### Crystals that contain aluminium: density of states near the Fermi level and maximum atomic spin moment from calculation

For each of 11 crystals that contain aluminium, the following table gives the density of states near the Fermi level and maximum atomic spin moment as calculated with PBEsol in the unnamed code.

| crystal | structure | DOS within 0.2 eV of the Fermi level (states/eV per atom) | max. spin moment of an atom (μB) |
|---|---|---|---|
| CeAl4 | I4/mmm | 1.482 | 0.6 |
| AlCo3Ni4 | P2/m | 1.186 | 1.5 |
| MnAlFeCo | F-43m | 1.015 | 2.3 |
| AlNi3 | P6_3/mmc | 0.979 | 0.2 |
| AlCoCuIr | I-4m2 | 0.950 | 1.4 |
| Al2Co3Cu3 | R-3m | 0.814 | 1.3 |
| Al3Fe4 | I4/mmm | 0.681 | 2.1 |
| AlFe2BiO6 | R3 | 0.486 | 3.4 |
| TaAlCo2 | Heusler | 0.435 | 1.0 |
| EuAl4 | I4/mmm | 0.396 | 6.7 |
| Al3CoCuPt | P4mm | 0.332 | 0.5 |

For these entries, knowing the maximum atomic spin moment does not allow the density of states near the Fermi level to be judged in any clear way. Among these crystals, CeAl4 has the highest density of states near the Fermi level, 1.482 states/eV per atom, and Al3CoCuPt the lowest density of states near the Fermi level, 0.332 states/eV per atom.